Calculated values of ionisation energy, electron affinity and minimum direct gap for films with (100) faces

This table collects our LDA results for the ionisation energy, electron affinity and minimum direct gap of 10 films with (100) faces. We run all calculations in PySCF 2.15.1. These calculations start from structures that we relax beforehand with r2SCAN.

```
crystal        crystal structure             film  ionisation energy (eV)  electron affinity (eV)  minimum direct gap (eV)
Si3Sn(100)                Pmn2_1  4.0 Å, H-capped                    5.09                    3.06                    2.027
SnPb2Se3(100)             I4/mmm            8.6 Å                    4.84                    4.05                    0.863
Pb2SeS(100)               P4/nmm            6.4 Å                    4.90                    4.24                    1.126
Al5As3P2(100)              I-4m2            7.9 Å                    5.56                    4.35                    1.677
Pb7SeS6(100)                C2/m            8.6 Å                    4.92                    4.37                    0.635
Cd2SeS(100)               P4/nmm            4.0 Å                    5.41                    4.62                    0.795
ZrBN2Cl(100)               I-4m2            5.9 Å                    6.43                    4.71                    1.892
B3Sb2As(100)                Imm2            7.2 Å                    5.19                    4.77                    0.593
Ag3PSe4(100)              Pmn2_1           15.7 Å                    5.50                    4.80                    0.784
Ag2S(100)               P4_32_12            4.5 Å                    5.23                    4.80                    0.430
```

Sorting the rows by electron affinity shows that the minimum direct gap mostly drops along the way, so a larger electron affinity tends to mean a smaller minimum direct gap. ZrBN2Cl(100) and SnPb2Se3(100) go against this tendency: ZrBN2Cl(100) has the larger electron affinity (4.71 eV against 4.05 eV), yet its minimum direct gap is larger, 1.892 eV against 0.863 eV.

The minimum direct gap ranges from 0.430 eV for Ag2S(100) to 2.027 eV for Si3Sn(100). Averaged over the 4 crystals that contain sulfur, the minimum direct gap is 0.746 eV, against 1.306 eV for the remaining crystals.